Here we collect 16 films with (101) faces and their work function and density of states near the Fermi level. Every value was calculated with r2SCAN, using VASP 6.6.1. The structures used here come from an earlier relaxation with PBEsol.

```
crystal	crystal structure	film	work function (eV)	DOS within 0.2 eV of the Fermi level (states/eV per atom)
La2BiO2(101)	I4/mmm	7.7 Å	2.1	0.328
Ti2Pd(101)	–	12 Å, Ti at the surface	3.3	0.901
YB2C2(101)	P4/mbm	10.2 Å	3.4	0.184
SrCo2As2(101)	I4/mmm	7.4 Å	4.0	0.431
LaCo2P2(101)	I4/mmm	7.1 Å	4.2	0.548
VSb2(101)	I4/mcm	10.5 Å	4.2	0.671
BaRu2P2(101)	I4/mmm	11.4 Å	4.2	0.491
Al4CuPt(101)	P4/mmm	6.7 Å	4.3	0.316
SrCo2P2(101)	I4/mmm	10.6 Å	4.4	0.543
NbMnIr2(101)	–	9 Å, Mn at the surface	4.5	0.781
NiRuSi3Ge(101)	–	13 Å, Ge at the surface	4.6	0.272
LaRu2P2(101)	I4/mmm	7.5 Å	4.7	0.724
TaNbIr2(101)	–	9 Å, Ta at the surface	4.8	0.806
TlNi2S2(101)	–	7 Å, S at the surface	4.9	0.893
WGe2(101)	–	12 Å, Ge at the surface	4.9	0.379
TlCu2S2(101)	I4/mmm	10.7 Å	5.4	0.503
```

TlCu2S2(101) comes out with the largest work function, at 5.4 eV, while La2BiO2(101) has the smallest work function, at 2.1 eV. In this table the work function and the density of states near the Fermi level do not seem to be related in any clear way. If we split the table, the 3 crystals that contain lanthanum average 3.7 eV in work function, and the remaining ones 4.4 eV.